Listed below are the defect formation energy and maximum gap near the Fermi level of 14 point defects in crystals that contain nitrogen, as obtained from calculations at the PBE level with VASP.

```
crystal    crystal structure                                                     defect  defect formation energy (eV)  max. gap near the Fermi level (eV)
Sc2AlN3                 Immm                               Sc vacancy, cell of 29 atoms                         8.627                                1.08
Y2Sc3N5               I4/mmm                 Sc vacancy (site 2 of 2), cell of 49 atoms                         8.426                                0.30
Sc3AlInN5               Imm2                 Sc vacancy (site 1 of 3), cell of 29 atoms                         8.396                                1.54
Al2GaBN4                Aem2                               Ga vacancy, cell of 31 atoms                         5.947                                1.91
YSc2Al3N6                 Cm                 Al vacancy (6-fold site), cell of 23 atoms                         5.235                                0.87
Sc3AlN4                Pm-3m                 N vacancy (next to 6 Sc), cell of 31 atoms                         3.734                                0.56
Al2GaN3                 Immm                           H interstitial, cell of 31 atoms                         3.460                                2.44
Sc2AlGaN4             P4/mmm  N vacancy (next to 1 Al, 1 Ga and 4 Sc), cell of 31 atoms                         2.588                                0.61
Mg2SiGeN4                 Pc                        Ge-on-Si antisite, cell of 32 atoms                         2.443                                3.20
YAl3Ga2N6                 Cm          Ga-on-Al antisite (site 1 of 3), cell of 36 atoms                         1.909                                2.29
Y3Sc4InN8                 Pm           Y-on-Sc antisite (site 3 of 4), cell of 32 atoms                         0.407                                0.49
GaInN2                 P-4m2                        Ga-on-In antisite, cell of 32 atoms                        -1.083                                0.23
AlGaB4N6                P3m1                        Al-on-Ga antisite, cell of 48 atoms                        -2.251                                3.37
GdInN2                  R-3m                        Gd-on-In antisite, cell of 28 atoms                        -3.400                                0.92
```

For the crystals listed, maximum gap near the Fermi level and defect formation energy appear to be unrelated, at least in any clear way. Taking separately the 7 crystals that contain scandium, one finds a mean defect formation energy of 5.345 eV for them and of 1.004 eV for the rest. The Sc vacancy in Sc2AlN3 shows the highest defect formation energy in the set, 8.627 eV, while the lowest defect formation energy, -3.400 eV, is found for the Gd-on-In antisite in GdInN2.

Only neutral defects are considered, and the energies refer to exchange of atoms with the pure elements.